# The lattice parameter c, lattice parameter b and volume per atom of selected crystals of space group Pmc2_1 that contain nitrogen, as calculated

What follows is a table of lattice parameter c, lattice parameter b and volume per atom for 14 crystals of space group Pmc2_1 that contain nitrogen, computed with UPET at the PET-MAD-S 1.6 level. The mean atomic mass is included for reference and comes from the formula, not from the calculations.

```
crystal  c (Å)  b (Å)  volume per atom (Å³)  mean atomic mass (u)
In2PN    6.304   6.66                  20.1                    69
GaInAsN  5.980   6.58                  18.7                    68
Ga2PN    5.770   6.10                  15.4                    46
Al2PN    5.647   6.08                  14.8                    25
ScGaN2   5.185   5.88                  12.8                    36
GaInN2   5.451   5.85                  13.3                    53
TaWN2    5.038   5.81                  10.4                    98
ZnInNO   5.475   5.80                  13.8                    53
SrTaNO2  5.783   5.78                  13.3                    63
InAlN2   5.367   5.77                  12.7                    42
ZnGaNO   5.206   5.59                  11.6                    41
ZnAlNO   5.089   5.51                  11.0                    31
GaAlN2   5.092   5.44                  10.9                    31
WMoN2    5.665   5.03                  10.1                    77
```

Of all entries, In2PN has the largest lattice parameter c, at 6.304 Å, while TaWN2 has the smallest lattice parameter c, at 5.038 Å. A larger volume per atom mostly goes together with a larger lattice parameter c in this set, with some exceptions. Set against WMoN2, ScGaN2 breaks the pattern: with 12.8 Å³ its volume per atom is larger than the 10.1 Å³ of WMoN2, but with 5.185 Å its lattice parameter c is smaller than the 5.665 Å of WMoN2. The mean lattice parameter c is 5.907 Å among the 3 crystals that contain phosphorus and 5.394 Å among the rest. The lattice parameter c increases throughout the series ZnAlNO 5.089 Å, ZnGaNO 5.206 Å, ZnInNO 5.475 Å, in which only one element changes, going down its group.